The following table collects the calculated effective electron mass and band gap of 8 crystals that contain nitrogen. The calculations were carried out in GPAW 26.7.0 at the PW91 level. Before these calculations, the structures were relaxed with PBEsol. Unlike the other columns, the mean atomic mass is obtained from the formula and not from calculation.

| crystal | structure | electron mass (mₑ) | band gap (eV) | mean atomic mass (u) |
|---|---|---|---|---|
| GaAl3N4 | Cm | 0.277 | 3.58 | 25.8 |
| GaAlN2 | Pmn2_1 | 0.259 | 3.04 | 31.2 |
| ScAl2GaN4 | P3m1 | 0.955 | 3.02 | 28.1 |
| AlGa2N3 | P6_3mc | 0.221 | 2.64 | 34.7 |
| Al3PN2 | Cmc2_1 | 0.379 | 2.53 | 23.3 |
| AlGa2N3 | P3m1 | 0.230 | 2.51 | 34.7 |
| Sr3CaZn2N4 | Amm2 | 0.353 | 0.87 | 49.0 |
| Sr2ZnN2 | I4/mmm | 0.343 | 0.86 | 53.7 |

Crystals with a higher mean atomic mass tend to have a smaller band gap. An exception is GaAlN2 compared with Al3PN2. Although GaAlN2 has the higher mean atomic mass, 31.2 u against 23.3 u, its band gap of 3.04 eV is larger than the 2.53 eV of Al3PN2. A mean band gap of 2.96 eV is found for the 5 crystals that contain gallium, and one of 1.42 eV for the rest. With respect to the band gap, the extremes are GaAl3N4 at 3.58 eV and Sr2ZnN2 at 0.86 eV.

Measured band gaps are usually larger than those calculated with PW91.